# Surface energy and mean nearest-neighbour distance for films that contain germanium: calculated values

Listed below are 9 films that contain germanium with their surface energy and mean nearest-neighbour distance. All values were calculated with PET-OMAD-S in UPET.

| crystal | crystal structure | film | surface energy (J/m²) | mean nearest-neighbour distance (Å) |
|---|---|---|---|---|
| W3Si4Ge2(100) | C2/m | 17.9 Å | 2.6 | 2.53 |
| LaRhGe3(100) | I4mm | 8.8 Å | 0.9 | 2.56 |
| Si3Ge3SnC(010) | Cm | 7.6 Å | 1.1 | 2.15 |
| Ge2SnPb(11-20) | P3m1 | 4.5 Å | 0.6 | 2.65 |
| SnGeSiC(11-20) | R3m | 5.7 Å | 1.2 | 2.05 |
| RuGe(110) | CsCl type | 10.6 Å | 1.3 | 2.54 |
| ZnGeN2(11-20) | R3m | 9.7 Å | 1.2 | 1.85 |
| PtGe(010) | Pnma | 7.4 Å | 1.4 | 2.46 |
| In2Ge2O7(110) | C2/m | 16.0 Å | 1.0 | 1.83 |

Within this table, the surface energy gives no clear indication of the mean nearest-neighbour distance.